Table of computed change in volume per atom, substitution energy and distance to the site's neighbours for point defects in crystals that contain cadmium

The following table presents the change in volume per atom, substitution energy and distance to the site's neighbours of 16 point defects in crystals that contain cadmium, as calculated with PET-MAD-S 1.6 using UPET.

| crystal | crystal structure | defect | change in volume (%) | substitution energy (eV) | mean distance to neighbours (Å) |
|---|---|---|---|---|---|
| Sc3Ta3Cd2 | P-4m2 | Nb-doped, cell of 32 atoms | 0.1 | −0.060 | 3.00 |
| AlInCdO4 | Imma | Ga-doped, cell of 28 atoms | −2.4 | −0.469 | 1.93 |
| MgCdHgS3 | P3m1 | Ga-doped, cell of 24 atoms | −2.2 | −1.040 | 2.33 |
| Cd3HgSe4 | P3m1 | Au-doped, cell of 32 atoms | −0.6 | 2.216 | 2.60 |
| Nb2Cd3P4 | P-43m | Al-doped, cell of 36 atoms | −1.0 | −0.799 | 2.40 |
| MgZn3CdO5 | R3m | Ga-doped, cell of 40 atoms | −1.8 | −2.179 | 1.86 |
| Mg2BeCd2Te5 | R3m | As-doped, cell of 30 atoms | −1.6 | 1.232 | 2.52 |
| CdHgS2 | R3m | Al-doped, cell of 28 atoms | −1.9 | −1.137 | 2.30 |
| CdS | wurtzite | Sn-doped, cell of 48 atoms | 0.9 | 1.616 | 2.74 |
| SrCd | CsCl type | Ca-doped, cell of 32 atoms | −0.9 | 0.022 | 3.41 |
| ZnCdHgTe3 | P3m1 | Ga-doped, −2.4% biaxial strain in the (0001) plane, cell of 24 atoms | −0.6 | −0.483 | 2.64 |
| HgCdSe2 | P3m1 | Al-doped, cell of 36 atoms | −1.1 | −0.670 | 2.45 |
| Li4In2CdPd | R3m | Zn-doped, cell of 32 atoms | −1.6 | 0.050 | 3.00 |
| CdCu2GeSe4 | I-42m | Ga-doped, cell of 32 atoms | −0.2 | −1.021 | 2.42 |
| Cd7HgTe2Se6 | Amm2 | I-doped, cell of 32 atoms | 2.1 | 0.346 | 3.04 |
| ZnCd3S4 | P-43m | Cu-doped, cell of 32 atoms | −2.0 | 1.497 | 2.32 |

Of all the entries, Ca-doped SrCd shows the largest distance to the site's neighbours (3.41 Å), while Ga-doped MgZn3CdO5 shows the smallest distance to the site's neighbours (1.86 Å). As a rule, though with some deviations, the crystals whose distance to the site's neighbours is larger are also those whose change in volume per atom is larger. Zn-doped Li4In2CdPd and Ga-doped CdCu2GeSe4 do not follow the tendency. The distance to the site's neighbours is 3.00 Å for Zn-doped Li4In2CdPd and 2.42 Å for Ga-doped CdCu2GeSe4, so larger for Zn-doped Li4In2CdPd, while the change in volume per atom of Zn-doped Li4In2CdPd (−1.6 %) is smaller than that of Ga-doped CdCu2GeSe4 (−0.2 %). The 3 crystals that contain magnesium have a mean distance to the site's neighbours of 2.24 Å, while the remaining crystals have a mean of 2.63 Å. Energies are given for neutral defects, with the pure elements serving as the reference for atoms added or removed.